### A table of minimum direct gaps for crystals that contain germanium

For 8 crystals that contain germanium, the minimum direct gaps were calculated with LDA. The calculations were done in GPAW 26.7.0. The table shows the results. These calculations start from structures that had already been relaxed with PBEsol. The mean atomic mass depends only on the chemical formula. It is therefore not a calculated property.

| crystal | structure | mean atomic mass (u) | minimum direct gap (eV) |
|---|---|---|---|
| Li2GeO3 | Cmc2_1 | 22.42 | 3.8 |
| Hf2TiGeO8 | P2/m | 50.46 | 2.1 |
| HfGe3O8 | P2/m | 43.70 | 1.4 |
| GeSnO4 | P-42_1m | 42.56 | 0.9 |
| Si3Ge | R3 | 39.22 | 0.7 |
| Zr2HfGeS8 | C222 | 57.50 | 0.4 |
| GeSe | R3m | 75.80 | 0.3 |
| Si3GeSn2 | I-4m2 | 65.72 | 0.2 |

Of all crystals in the table, Li2GeO3 has the largest minimum direct gap, at 3.8 eV. Si3GeSn2 has the smallest minimum direct gap, at 0.2 eV. When the minimum direct gap is larger, the mean atomic mass is usually lower. Comparing Hf2TiGeO8 and Si3Ge shows an exception. The minimum direct gap is larger for Hf2TiGeO8 (2.1 eV) than for Si3Ge (0.7 eV). The mean atomic mass, however, is higher for Hf2TiGeO8 (50.46 u) than for Si3Ge (39.22 u).